Effective hole mass and band gap of crystals that contain oxygen

The table lists effective hole mass and band gap for 6 crystals that contain oxygen, calculated with SCAN in VASP 6.6.1. All structures had been relaxed with PBEsol before these calculations. The mean atomic mass is not a calculated result but follows from the formula.

```
crystal     structure  hole mass (mₑ)  mean atomic mass (u)  band gap (eV)
ZrHfO4             Pc           1.971                 55.62            4.5
SiCO4            P2_1           2.551                 17.35            7.0
SiGeO4           P6_3           2.117                 27.45            5.0
Ba2SrZr3O9       Pmm2           1.427                 52.00            3.8
CsLaAu4O8         I-4           4.118                 84.84            1.8
NbGaPb2O6      P4/mmm           0.489                 67.30            1.5
```

SiCO4 has the largest band gap in the table, 7.0 eV. The smallest band gap, 1.5 eV, belongs to NbGaPb2O6. In most cases, the band gap decreases as the mean atomic mass increases. An exception: the mean atomic mass of ZrHfO4 is higher than that of Ba2SrZr3O9 (55.62 u against 52.00 u), whereas its band gap is larger (4.5 eV against 3.8 eV).